**Computed shear modulus, elastic constant C13 and density for crystals of space group I4/mmm**

The table lists 7 crystals of space group I4/mmm with their shear modulus, elastic constant C13 and density. All values were calculated with r2SCAN in the unnamed plane-wave code.

```
crystal,shear modulus (GPa),C13 (GPa),density (g/cm³)
Na4LiH5,23.26,13,1.349
Ca2Sb,29.36,19,3.537
ThAl8Pd4,76.84,72,6.804
Cr2Ga,111.54,146,7.847
MoSi2,196.74,93,6.303
HfTa3C4,225.66,129,14.021
C,443.08,54,3.348
```

The elastic constant C13 and the density tend to rise together. A higher elastic constant C13 usually comes with a higher density. Compare Cr2Ga with HfTa3C4. The elastic constant C13 is 146 GPa for Cr2Ga and 129 GPa for HfTa3C4. The density is 7.847 g/cm³ for Cr2Ga and 14.021 g/cm³ for HfTa3C4, so it is lower for the crystal with the higher elastic constant C13. At the top of the range in density is HfTa3C4, with 14.021 g/cm³. At the bottom is Na4LiH5, with 1.349 g/cm³.